## Calculated surface energy and density of states near the Fermi level for a set of films that contain silicon

The table below lists the surface energy and density of states near the Fermi level of 9 films that contain silicon, calculated with PBE in VASP.

```
crystal,crystal structure,film,surface energy (J/m²),DOS within 0.2 eV of the Fermi level (states/eV per atom)
WSiGe(010),Cmmm,12.1 Å,1.7,0.483
PdPtSi4(11-20),R-3m,8.7 Å,0.8,0.430
IrSi(001),Pnma,9.5 Å,2.1,0.534
NiRuSiGe(001),P2_1/m,19.4 Å,1.5,0.387
Co2NiSi6(10-10),P-3m1,13.1 Å,1.8,0.385
Ti3Co2NiSi3(110),Amm2,5.2 Å,2.5,0.986
MnSi(001),P2_13,9.1 Å,2.1,0.549
ZrTiSi2(010),Pmn2_1,20.3 Å,2.4,0.492
ZrSi2(110),Fddd,8.8 Å,2.0,0.596
```

Where the surface energy is higher, the density of states near the Fermi level is usually higher too. Compare ZrTiSi2(010) and ZrSi2(110). The surface energy of ZrTiSi2(010) (2.4 J/m²) is higher than that of ZrSi2(110) (2.0 J/m²), but the density of states near the Fermi level of ZrTiSi2(010) (0.492 states/eV per atom) is lower than that of ZrSi2(110) (0.596 states/eV per atom).